**Computed ionisation energy, electron affinity and band gap of selected sheets that contain selenium**

The table below gives the ionisation energy, electron affinity and band gap of 6 sheets that contain selenium, calculated with PBE+D4 in VASP. All geometries had been relaxed with PBE+D3(BJ) prior to the calculations reported here.

```
crystal,form,ionisation energy (eV),electron affinity (eV),band gap (eV)
Bi2Te2Se,3 layers,5.000,4.63,0.4
Sb2Se3,2 layers,4.951,4.22,0.7
As2Se3,2 layers,5.069,3.98,1.1
In3Se2S,2 layers,5.767,4.58,1.2
P2Se3,2 layers,5.277,3.68,1.6
GaSe,single layer,5.848,3.82,2.0
```

The electron affinity is largest for Bi2Te2Se and smallest for P2Se3, with values of 4.63 eV and 3.68 eV. On the whole, the electron affinity and the band gap move in opposite directions: a larger electron affinity mostly goes with a smaller band gap. For In3Se2S and Sb2Se3, the relation is reversed. The electron affinity of In3Se2S is larger (4.58 eV against 4.22 eV), but its band gap is larger (1.2 eV against 0.7 eV).